# Band gap, density of states near the Fermi level and formation energy for a set of crystals that contain calcium

Using VASP and r2SCAN, we calculated the band gap, density of states near the Fermi level and formation energy of 12 crystals that contain calcium, and the table that follows lists them for each crystal.

| crystal | band gap (eV) | DOS within 0.2 eV of the Fermi level (states/eV per atom) | formation energy (eV/atom) |
|---|---|---|---|
| KCaNbWO6 (F-43m) | 0.0 | 0.234 | -2.71 |
| CaCuBi (half-Heusler) | 0.0 | 0.038 | -0.56 |
| Ca2TaBiO6 (P4/mmm) | 0.0 | 0.099 | -2.36 |
| Ca2VInO6 (P4/mmm) | 0.0 | 0.072 | -2.52 |
| CaNiGe (P4/nmm) | 0.0 | 0.688 | -0.57 |
| CaFe2P2 (I4/mmm) | 0.0 | 0.360 | -0.73 |
| CaRu2P2 (I4/mmm) | 0.0 | 0.257 | -1.01 |
| CaGa2 (P6_3/mmc) | 0.0 | 0.093 | -0.60 |
| CaPd2P2 (I4/mmm) | 0.0 | 0.354 | -0.92 |
| CaSi2 (rutile) | 0.0 | 0.256 | 0.34 |
| Ca2HgH6 (I4/mmm) | 0.0 | 0.060 | -0.22 |
| CaCdPd2 (Heusler) | 0.0 | 0.414 | -0.57 |

A plot of the density of states near the Fermi level against the formation energy would show the points scattered without a clear trend. The formation energy ranges from -2.71 eV/atom for KCaNbWO6 up to 0.34 eV/atom for CaSi2. A mean formation energy of -2.53 eV/atom is found for the 3 crystals that contain oxygen, against -0.54 eV/atom for all the others.